Comparison of films with (100) faces by calculated surface energy and mean nearest-neighbour distance

The surface energy and mean nearest-neighbour distance of 13 films with (100) faces are listed in the table below. All values were calculated with PET-OMAD-S in UPET.

| crystal | crystal structure | film | surface energy (J/m²) | mean nearest-neighbour distance (Å) |
|---|---|---|---|---|
| Ga3Sb2As(100) | I-4m2 | 4.2 Å | 0.5 | 2.52 |
| InAu3(100) | Pmmn | 7.0 Å | 0.8 | 2.90 |
| CuBiSeO(100) | P4/nmm | 5.9 Å | 0.6 | 2.28 |
| Hf3Ge2(100) | P4/mbm | 14.2 Å | 2.2 | 2.68 |
| ZrHfC2(100) | P4/nmm | 8.2 Å | 3.6 | 2.23 |
| Mg2SeS(100) | Pmmn | 9.4 Å | 0.9 | 2.54 |
| AlIn4P5(100) | I-4 | 18.5 Å | 1.0 | 2.46 |
| TaMo(100) | Cmmm | 8.1 Å | 3.3 | 2.67 |
| Sc2GeTe4(100) | I-4m2 | 5.9 Å | 0.2 | 2.76 |
| ZrO2(100) | P4_2/nmc | 9.0 Å | 1.5 | 2.05 |
| TiWO5(100) | Pmn2_1 | 7.6 Å | 0.5 | 1.78 |
| CuAsS(100) | Pnma | 22.9 Å | 0.4 | 2.25 |
| YAgTe2(100) | P-42_1m | 6.9 Å | 0.4 | 2.80 |

When the crystals are compared by mean nearest-neighbour distance, no consistent pattern in the surface energy emerges. A similar mean nearest-neighbour distance does not imply a similar surface energy, as shown by ZrHfC2(100) (2.23 Å, 3.6 J/m²) and CuAsS(100) (2.25 Å, 0.4 J/m²).